The table below gives the band gap and lattice parameter a of 6 crystals of space group P6_3mc that contain sulfur, as calculated with rev-vdW-DF2 in VASP.

| crystal | band gap (eV) | a (Å) |
|---|---|---|
| CdPbSeS | 1.008 | 4.125 |
| ZnPbSeS | 0.575 | 3.936 |
| HgPbSeS | 0.557 | 4.150 |
| BePbSeS | 0.254 | 3.694 |
| SnS | 0.000 | 3.908 |
| WS2 | 0.000 | 3.187 |

The lattice parameter a ranges from 3.187 Å for WS2 to 4.150 Å for HgPbSeS. A tendency can be seen for the band gap to be larger where the lattice parameter a is larger.

Against this tendency, HgPbSeS has a larger lattice parameter a than CdPbSeS (4.150 Å against 4.125 Å) and still a smaller band gap (0.557 eV against 1.008 eV). When one element is exchanged for heavier members of the same group, as in ZnPbSeS 3.936 Å, CdPbSeS 4.125 Å, HgPbSeS 4.150 Å, the lattice parameter a rises at each step. A clear difference in band gap (0.575 eV against 0.000 eV) is found between ZnPbSeS and SnS, even though their lattice parameters a (3.936 Å and 3.908 Å) are close. Whether all of these crystals can actually be made is not shown by such calculations, and some exist only on paper.